Volume per atom, transverse speed of sound and bulk modulus: calculated values for crystals that contain lanthanum

The table lists the volume per atom, transverse speed of sound and bulk modulus of 18 crystals that contain lanthanum, calculated with SevenNet-l3i5 in SevenNet.

| crystal | structure | volume per atom (Å³) | transverse speed of sound (km/s) | bulk modulus (GPa) |
|---|---|---|---|---|
| LaSeO | Cmce | 21.07 | 2.284 | 73 |
| LaAl2Cu3O6 | C2/m | 12.37 | 3.184 | 136 |
| Sr2LaTaO6 | R-3 | 15.59 | 2.714 | 116 |
| LaLuY2O6 | Pm | 14.33 | 2.416 | 128 |
| La2HSeSF | P3m1 | 19.84 | 2.560 | 76 |
| LaFe3Si2 | P6/mmm | 14.70 | 2.569 | 136 |
| LaScSi2O7 | C2 | 13.08 | 3.697 | 132 |
| La2SeSO2 | Cmc2_1 | 20.32 | 2.420 | 81 |
| LaScNb2O8 | C2 | 12.84 | 2.538 | 129 |
| RbLaZr2O6 | P4/mmm | 14.73 | 3.747 | 153 |
| La9Pd5Pt | P1 | 28.33 | 0.750 | 45 |
| LaAlGe | I4_1md | 23.67 | 2.481 | 77 |
| La2O3 | P-3m1 | 16.61 | 2.211 | 112 |
| Ca3La3Pb2 | R-3m | 33.30 | 1.506 | 32 |
| LaAlO3 | cubic perovskite | 11.07 | 4.202 | 196 |
| LaTiAl2O6 | P-3m1 | 11.58 | 3.413 | 162 |
| NaLaTiO4 | I4mm | 13.15 | 3.364 | 135 |
| La3AlO6 | R32 | 15.65 | 2.724 | 112 |

As a rule, a higher transverse speed of sound goes with a higher bulk modulus, though not in every case. La2HSeSF and LaLuY2O6 run against this tendency. Although the transverse speed of sound of La2HSeSF is higher, 2.560 km/s as against 2.416 km/s, its bulk modulus (76 GPa) is lower than that of LaLuY2O6 (128 GPa). The transverse speed of sound is highest for LaAlO3 (4.202 km/s) and lowest for La9Pd5Pt (0.750 km/s). The mean transverse speed of sound is 2.993 km/s for the 13 crystals that contain oxygen and 1.973 km/s for all others.